# Calculated elastic constant C33, electron mean free path at 300 K and phonon-limited resistivity at 300 K of crystals that contain hafnium

Values: elastic constant C33, electron mean free path at 300 K and phonon-limited resistivity at 300 K of 11 crystals that contain hafnium, obtained from r2SCAN calculations run in the unnamed code. The mean atomic mass is not a calculated result but follows from the formula.

\begin{tabular}{lrrrrr}
\hline
crystal & structure & C33 (GPa) & electron mean free path at 300 K (nm) & mean atomic mass (u) & resistivity from phonons at 300 K (μΩ cm) \\
\hline
HfNbN2 & P-6m2 & 609.9 & 4.4 & 74.85 & 34.8 \\
HfTiCN & P3m1 & 588.2 & 4.4 & 63.09 & 34.3 \\
HfNbSi & P3m1 & 242.3 & 4.6 & 99.83 & 28.4 \\
ZrHf2TiN4 & I-4m2 & 571.3 & 3.1 & 69.01 & 25.5 \\
HfTiN2 & P4/mmm & 609.9 & 2.8 & 63.59 & 24.4 \\
HfTiCO & P4/mmm & 549.2 & 3.8 & 63.59 & 23.6 \\
HfTiC2 & P4/mmm & 520.9 & 16.4 & 62.59 & 18.4 \\
HfN & rock salt & 613.4 & 4.3 & 96.25 & 15.8 \\
HfTi2C3 & P-3m1 & 495.5 & 20.8 & 51.71 & 13.4 \\
HfVB2 & P4/mmm & 450.5 & 9.8 & 62.76 & 9.9 \\
HfB2 & P6/mmm & 460.1 & 45.9 & 66.70 & 5.0 \\
\hline
\end{tabular}

The highest elastic constant C33 belongs to HfN (613.4 GPa), the lowest to HfNbSi (242.3 GPa). In most pairs of crystals, the one with the longer electron mean free path at 300 K has the lower elastic constant C33. Compare HfTi2C3 and HfNbSi: the electron mean free path at 300 K is 20.8 nm against 4.6 nm, so longer for HfTi2C3, but the elastic constant C33 of HfTi2C3, 495.5 GPa, is higher than the 242.3 GPa of HfNbSi. The same holds for HfNbN2 relative to ZrHf2TiN4: with 4.4 nm against 3.1 nm, HfNbN2 has the longer electron mean free path at 300 K, and its elastic constant C33 is nevertheless higher, at 609.9 GPa against 571.3 GPa. The 5 crystals that contain nitrogen average 598.5 GPa in elastic constant C33, the others 453.1 GPa.